We calculate the minimum direct gaps of 9 crystals of two elements with GLLB-SC in GPAW, and the following table reports the results. The geometries rest on PBE, with which we relax each crystal before the calculations reported here. The formula of each crystal fixes its mean atomic mass, so this column is not a computed result.

```
crystal            minimum direct gap (eV)  mean atomic mass (u)
SiGe3 (R3m)                          0.452                    61
ZnO (zinc blende)                    2.110                    41
HfSe2 (P4_2/nmc)                     0.901                   112
Si5Sn (P3m1)                         0.751                    43
SiO2 (fluorite)                      4.502                    20
WO3 (R-3c)                           2.111                    58
Li3Bi (P6_3/mmc)                     1.613                    57
CuF (wurtzite)                       1.246                    41
TiO2 (I4_1/amd)                      4.504                    27
```

For the minimum direct gap, TiO2 marks the upper end of the table at 4.504 eV, and SiGe3 marks the lower end at 0.452 eV. On the whole, the minimum direct gap falls as the mean atomic mass rises, although the trend admits exceptions. Compare WO3 with CuF. The mean atomic mass of WO3 is higher (58 u against 41 u), while its minimum direct gap is larger (2.111 eV against 1.246 eV). The 4 crystals that contain oxygen have a mean minimum direct gap of 3.307 eV, the others one of 0.993 eV.